Listed below are 6 crystals of space group P3 together with their formation energy, electronic permittivity and effective electron mass. These values were obtained from PBEsol calculations in the unnamed plane-wave code. The mean atomic mass listed in the table is obtained from the formula and not from the calculations.

| crystal | mean atomic mass (u) | formation energy (eV/atom) | electronic relative permittivity | electron mass (mₑ) |
|---|---|---|---|---|
| Al2Ga3InAsN5 | 44 | −0.592 | 7.140 | 0.16 |
| Ba2AlGa3O8 | 46 | −2.455 | 3.370 | 0.38 |
| SrAlGaGe2O8 | 35 | −2.263 | 2.937 | 0.42 |
| Ba2Al3GaO8 | 40 | −2.870 | 3.160 | 0.42 |
| MgBe4CdTe6 | 78 | −0.376 | 7.417 | 0.44 |
| AlGaI6O18 | 44 | −0.847 | 4.512 | 0.68 |

The largest effective electron mass in the table belongs to AlGaI6O18 (0.68 mₑ). The smallest belongs to Al2Ga3InAsN5 (0.16 mₑ). The formation energy and the effective electron mass of these crystals do not appear to be related in any clear way.